Table of densities of states near the Fermi level for crystals of space group R-3m

This table contains calculated densities of states near the Fermi level for 10 crystals of space group R-3m. Method: WC. Program: FLEUR MaX-R8.1. Lattice parameters and atomic positions come from an earlier relaxation with PBE. The mean atomic mass derives from the composition alone and was not part of the calculations.

| crystal | mean atomic mass (u) | DOS within 0.2 eV of the Fermi level (states/eV per atom) |
|---|---|---|
| AgAu | 152 | 0.282 |
| CuPt | 129 | 0.440 |
| CdSnTe2 | 122 | 0.269 |
| Cu3Pd3Sn2 | 93 | 0.357 |
| Hf4MoN5 | 88 | 0.412 |
| CoPd | 83 | 1.171 |
| Zr2Hf3N5 | 79 | 0.333 |
| TaMoC2 | 75 | 0.448 |
| TaNbC2 | 74 | 0.345 |
| ZrNiSi4 | 44 | 0.283 |

Across the table, the density of states near the Fermi level ranges from 0.269 states/eV per atom for CdSnTe2 to 1.171 states/eV per atom for CoPd. The data give no consistent trend of mean atomic mass with density of states near the Fermi level. AgAu and ZrNiSi4 have nearly the same density of states near the Fermi level (0.282 states/eV per atom and 0.283 states/eV per atom), but their mean atomic mass differs clearly: 152 u and 44 u.